## Calculated volume per atom and density of crystals of space group Pm-3m

The 16 crystals of space group Pm-3m considered here were each calculated with SCAN, using VASP 6.6.1, and their volume per atom and density are collected in the table.

```json
[
  {"crystal": "Mg3SiO", "volume per atom (Å³)": 14.449, "density (g/cm³)": 2.69},
  {"crystal": "Mg3ZnN", "volume per atom (Å³)": 15.156, "density (g/cm³)": 3.34},
  {"crystal": "Ti3NiSi8", "volume per atom (Å³)": 16.375, "density (g/cm³)": 3.61},
  {"crystal": "Ca4Te3S", "volume per atom (Å³)": 30.222, "density (g/cm³)": 3.95},
  {"crystal": "Sr3ZnO", "volume per atom (Å³)": 27.264, "density (g/cm³)": 4.19},
  {"crystal": "Sr4Te3S", "volume per atom (Å³)": 35.349, "density (g/cm³)": 4.49},
  {"crystal": "Ba4Te3S", "volume per atom (Å³)": 41.394, "density (g/cm³)": 4.83},
  {"crystal": "ThSc3As4", "volume per atom (Å³)": 22.781, "density (g/cm³)": 6.07},
  {"crystal": "As", "volume per atom (Å³)": 19.579, "density (g/cm³)": 6.35},
  {"crystal": "Te", "volume per atom (Å³)": 31.441, "density (g/cm³)": 6.74},
  {"crystal": "Y3PbC", "volume per atom (Å³)": 23.531, "density (g/cm³)": 6.86},
  {"crystal": "Sn3PbTe4", "volume per atom (Å³)": 32.351, "density (g/cm³)": 6.89},
  {"crystal": "Sb", "volume per atom (Å³)": 29.191, "density (g/cm³)": 6.93},
  {"crystal": "MgPb3Se4", "volume per atom (Å³)": 27.385, "density (g/cm³)": 7.29},
  {"crystal": "Cr3GaN", "volume per atom (Å³)": 10.863, "density (g/cm³)": 7.33},
  {"crystal": "Hf4CN3", "volume per atom (Å³)": 11.570, "density (g/cm³)": 13.78}
]
```

Hf4CN3 shows the highest density in the set, 13.78 g/cm³, while the lowest density, 2.69 g/cm³, is found for Mg3SiO. The data do not indicate a systematic dependence of the density on the volume per atom. The density of a crystal is obtained as the mean atomic mass divided by the volume per atom. In units of u and Å³, a factor of 1.6605 converts this to g/cm³. Along the series Ca4Te3S 3.95 g/cm³, Sr4Te3S 4.49 g/cm³, Ba4Te3S 4.83 g/cm³, in which one element moves down a group of the periodic table, the density rises at each step. Taking separately the 3 crystals that contain nitrogen, one finds a mean density of 8.15 g/cm³ for them and of 5.45 g/cm³ for the rest.